The following table gives the formation energy and volume per atom of 16 crystals that contain carbon, as calculated with LDA in CP2K. With LDA, computed volumes typically fall short of measured ones by a small margin, which makes the densities slightly too high. These results did not settle which of the crystals could actually be made. Some of them were purely hypothetical.

| crystal | formation energy (eV/atom) | volume per atom (Å³) |
|---|---|---|
| Zr2CN (Pnma) | −1.468 | 12.0 |
| Zr2PC (R-3m) | −1.194 | 14.9 |
| Zr2PC (P-3m1) | −1.045 | 15.0 |
| GeSiC2 (P-4m2) | 0.066 | 10.7 |
| MgAl2GeC (P3m1) | 0.202 | 15.0 |
| Si3GeC2 (P6_3mc) | 0.224 | 12.6 |
| Si3Ge2SnC2 (Pm) | 0.254 | 15.1 |
| Si3Sn3C2 (P3m1) | 0.296 | 17.1 |
| Si4GeC (Imm2) | 0.310 | 16.5 |
| MgInB2C2 (Pmm2) | 0.337 | 11.5 |
| SiC3 (P-4m2) | 0.409 | 7.7 |
| GePb6C (Pm) | 0.443 | 26.2 |
| Si3SnPbC3 (Pm) | 0.471 | 14.8 |
| SiC3 (Cc) | 0.643 | 7.2 |
| Sb6Se5C5 (Cm) | 0.836 | 21.0 |
| MoC2 (P6_222) | 1.245 | 8.5 |

For these crystals, the formation energy was not a useful guide to the volume per atom, as the two showed no clear relation. A mean formation energy of −1.236 eV/atom was found for the 3 crystals that contain zirconium, and one of 0.441 eV/atom for the rest.